### Crystals that contain nickel: mean nearest-neighbour distance and density of states near the Fermi level

For 11 crystals that contain nickel the calculated mean nearest-neighbour distance and density of states near the Fermi level are given below. The calculations used WC and were run in SIESTA 5.4.2.

```json
[
  {"crystal": "Ni6SbS2", "structure": "I4mm", "mean nearest-neighbour distance (Å)": 2.2837, "DOS within 0.2 eV of the Fermi level (states/eV per atom)": 0.9},
  {"crystal": "NiPtGe2", "structure": "Pmn2_1", "mean nearest-neighbour distance (Å)": 2.4276, "DOS within 0.2 eV of the Fermi level (states/eV per atom)": 0.3},
  {"crystal": "Ni2AsBr", "structure": "P-6m2", "mean nearest-neighbour distance (Å)": 2.4494, "DOS within 0.2 eV of the Fermi level (states/eV per atom)": 0.6},
  {"crystal": "FeNi", "structure": "WC type", "mean nearest-neighbour distance (Å)": 2.4782, "DOS within 0.2 eV of the Fermi level (states/eV per atom)": 0.8},
  {"crystal": "NiCuSn", "structure": "P3m1", "mean nearest-neighbour distance (Å)": 2.5020, "DOS within 0.2 eV of the Fermi level (states/eV per atom)": 0.5},
  {"crystal": "InNiCu", "structure": "P3m1", "mean nearest-neighbour distance (Å)": 2.5407, "DOS within 0.2 eV of the Fermi level (states/eV per atom)": 0.5},
  {"crystal": "Ni3Cu3Sn2", "structure": "R3m", "mean nearest-neighbour distance (Å)": 2.5599, "DOS within 0.2 eV of the Fermi level (states/eV per atom)": 0.5},
  {"crystal": "NiPd", "structure": "R-3m", "mean nearest-neighbour distance (Å)": 2.5951, "DOS within 0.2 eV of the Fermi level (states/eV per atom)": 1.6},
  {"crystal": "ZrNiSn", "structure": "P-62m", "mean nearest-neighbour distance (Å)": 2.6370, "DOS within 0.2 eV of the Fermi level (states/eV per atom)": 0.6},
  {"crystal": "NiTe", "structure": "NiAs type", "mean nearest-neighbour distance (Å)": 2.6390, "DOS within 0.2 eV of the Fermi level (states/eV per atom)": 0.6},
  {"crystal": "NiAg2Sn", "structure": "F-43m", "mean nearest-neighbour distance (Å)": 2.7792, "DOS within 0.2 eV of the Fermi level (states/eV per atom)": 0.4}
]
```

NiAg2Sn has the largest mean nearest-neighbour distance here, at 2.7792 Å, and Ni6SbS2 the smallest, at 2.2837 Å. In this table I see no clear relation between density of states near the Fermi level and mean nearest-neighbour distance.